### Calculated effective electron masses of crystals of space group I-4

I ran r2SCAN calculations in VASP for 7 crystals of space group I-4, and the table below gives the effective electron masses that came out of them. For the structures, I took the ones previously relaxed with PBE. The column with the mean atomic mass needs no calculation, as it is fixed by the formula.

| crystal | mean atomic mass (u) | electron mass (mₑ) |
|---|---|---|
| SiGe5N8 | 35.9 | 0.242 |
| SnSiO4 | 35.1 | 0.603 |
| AgMo2BiO8 | 53.1 | 1.520 |
| CrAgMoBiO8 | 49.4 | 1.784 |
| ZrHfTiGeO8 | 43.2 | 2.646 |
| Hf2VAlO8 | 46.9 | 3.042 |
| Mg4NbAlO8 | 24.7 | 5.138 |

The effective electron mass ranges from 0.242 mₑ for SiGe5N8 up to 5.138 mₑ for Mg4NbAlO8. The effective electron mass and the mean atomic mass do not seem to be connected in any obvious way here.